Each row of the table belongs to one of 19 point defects in crystals that contain germanium and shows its outward shift of the neighbours and defect formation energy, as the unnamed code calculates them with PBEsol.

| crystal | crystal structure | defect | mean outward shift of neighbours (Å) | defect formation energy (eV) |
|---|---|---|---|---|
| PdPtGe | Pm | Pt-on-Pd antisite (site 1 of 3), cell of 27 atoms | -0.01 | 0.4 |
| Si7Ge4C3 | R3m | C vacancy (site 2 of 3), cell of 41 atoms | -1.29 | -0.6 |
| Co2SiGe | P2_1 | Si vacancy (next to 7 Co, 5 Ge and 1 Si), cell of 31 atoms | -0.01 | 2.6 |
| SiGe5N8 | Cc | N vacancy (site 2 of 8), cell of 27 atoms | -0.05 | 3.6 |
| SiGe2C | P3m1 | Ge-on-Si antisite (next to 4 C), cell of 32 atoms | 0.09 | 0.6 |
| Zr2V2SiGe | P4mm | Ge-on-Zr antisite (5-fold site), cell of 24 atoms | 0.03 | 3.4 |
| RhGe | P2_13 | Ge-on-Rh antisite, cell of 32 atoms | 0.03 | 4.2 |
| Ge | P6_3/mmc | Ge vacancy, cell of 47 atoms | -0.43 | 2.2 |
| LaNi2Ge2 | I4/mmm | Ni vacancy, cell of 24 atoms | -0.07 | 1.1 |
| Al2Ga2GeO8 | C2/m | O vacancy (next to 2 Al and 1 Ge), cell of 38 atoms | 0.02 | 5.2 |
| SiGeSn2O8 | P2/m | Sn vacancy, cell of 47 atoms | 0.02 | 10.9 |
| HfGeO4 | P6_3mc | Ge-on-Hf antisite, cell of 36 atoms | -0.18 | 5.8 |
| Si3Ge | P3m1 | Si-on-Ge antisite (site 3 of 3), cell of 48 atoms | -0.03 | 0.1 |
| ZnNi2Ge | Heusler | Ni-on-Zn antisite, cell of 32 atoms | 0.01 | 0.0 |
| CuIrGeS4 | Imma | S-on-Ir antisite, cell of 28 atoms | 0.11 | 3.4 |
| SiGe6Sn5 | P31m | Ge vacancy (site 1 of 3), cell of 35 atoms | -0.30 | 1.9 |
| GeSn3O8 | C2/m | O vacancy (site 1 of 3), cell of 35 atoms | 0.02 | 4.1 |
| SiGeSn | P3m1 | Ge-on-Si antisite (next to 3 Ge and 1 Sn), cell of 24 atoms | 0.04 | -0.2 |
| Ge2SeS | – | S vacancy, sheet, cell of 35 atoms | -0.39 | 2.1 |

The defect formation energy ranges from -0.6 eV for the C vacancy in Si7Ge4C3 to 10.9 eV for the Sn vacancy in SiGeSn2O8. Across the table, the defect formation energy and the outward shift of the neighbours vary without any evident connection. The 4 crystals that contain oxygen have a mean defect formation energy of 6.5 eV, the others a mean of 1.7 eV. Neutral defects are considered throughout, and the energies use the pure elements as the reservoir for exchanged atoms.